Covered here: 11 crystals of three elements, each with its net spin moment per atom, density of states near the Fermi level, mean nearest-neighbour distance and degree of spin polarisation near the Fermi level as calculated by PBE in VASP 6.6.1.

```
crystal    structure  net moment per atom (μB)  DOS within 0.2 eV of the Fermi level (states/eV per atom)  mean nearest-neighbour distance (Å)  degree of spin polarisation (%)
MnCrB8          P2/m                      0.07                                                        0.2                                 1.79                             32.1
AlNi6Ge       P4/mmm                      0.11                                                        0.8                                 2.53                             39.8
NbVTe5          Amm2                      0.29                                                        0.5                                 2.69                             34.4
CoRuH3          Cmcm                      0.43                                                        0.7                                 1.69                             62.0
Mn3Cr3Ge2      P-6m2                      0.50                                                        0.8                                 2.50                              2.7
Co3Ni2Pd       P-3m1                      1.10                                                        1.2                                 2.49                             71.2
Nd2SbO2       I4/mmm                      1.22                                                        1.9                                 2.56                             91.2
Co2NiRh         Pmm2                      1.23                                                        1.0                                 2.52                             42.8
Fe2CoCu         Cmmm                      1.67                                                        0.8                                 2.53                             51.0
Fe3Co2Ni       P-3m1                      2.07                                                        1.2                                 2.45                             76.7
Gd3AlB         Pm-3m                      4.34                                                        1.1                                 2.73                             61.4
```

Gd3AlB has the largest net spin moment per atom in the table, at 4.34 μB, and MnCrB8 the smallest, at 0.07 μB. Sorting by net spin moment per atom shows a tendency: the larger the net spin moment per atom, the higher the density of states near the Fermi level, with some departures. Consider Fe2CoCu and Co3Ni2Pd. Although the net spin moment per atom of Fe2CoCu is larger (1.67 μB against 1.10 μB), its density of states near the Fermi level is lower: 0.8 states/eV per atom against 1.2 states/eV per atom. Similar net spin moment per atom need not mean similar density of states near the Fermi level: Nd2SbO2 (1.22 μB, 1.9 states/eV per atom) and Co2NiRh (1.23 μB, 1.0 states/eV per atom) show this.